Poisson's ratio, formation energy and transverse speed of sound in crystals of space group Fd-3m, computed values

Using MACE 0.3.16 with MACE-MPA-0, Poisson's ratio, formation energy and transverse speed of sound were calculated for 11 crystals of space group Fd-3m. The table gives the results.

<table>
<tr><th>crystal</th><th>Poisson's ratio</th><th>formation energy (eV/atom)</th><th>transverse speed of sound (km/s)</th></tr>
<tr><td>Lu2Ti2O7</td><td>0.28</td><td>-3.51</td><td>3.69</td></tr>
<tr><td>Lu2Zr2O7</td><td>0.28</td><td>-3.57</td><td>3.41</td></tr>
<tr><td>Zr3N4</td><td>0.34</td><td>-1.49</td><td>3.28</td></tr>
<tr><td>Lu2Hf2O7</td><td>0.27</td><td>-3.73</td><td>3.28</td></tr>
<tr><td>NaTa2O6</td><td>0.24</td><td>-2.59</td><td>3.24</td></tr>
<tr><td>Ta2Zn2O7</td><td>0.28</td><td>-2.33</td><td>3.14</td></tr>
<tr><td>NiIr</td><td>0.30</td><td>0.05</td><td>2.91</td></tr>
<tr><td>Cd2Bi2O7</td><td>0.28</td><td>-1.04</td><td>2.59</td></tr>
<tr><td>Co3Te4</td><td>0.29</td><td>-0.16</td><td>2.36</td></tr>
<tr><td>Al3Te4</td><td>0.32</td><td>-0.40</td><td>2.07</td></tr>
<tr><td>CsAlS2</td><td>0.38</td><td>-1.07</td><td>1.91</td></tr>
</table>

The transverse speed of sound ranges from 1.91 km/s for CsAlS2 to 3.69 km/s for Lu2Ti2O7. A higher formation energy tends to come with a lower transverse speed of sound in this set.

Compare NiIr with CsAlS2. The formation energy of NiIr is 0.05 eV/atom, that of CsAlS2 -1.07 eV/atom, and yet the transverse speed of sound of NiIr (2.91 km/s) is higher than that of CsAlS2 (1.91 km/s). Here too the tendency breaks down. With -3.51 eV/atom, Lu2Ti2O7 has a higher formation energy than Lu2Hf2O7 (-3.73 eV/atom). Its transverse speed of sound of 3.69 km/s is nonetheless higher than the 3.28 km/s found for Lu2Hf2O7. Mean transverse speed of sound: 3.46 km/s for the 3 crystals that contain lutetium, 2.69 km/s for all others.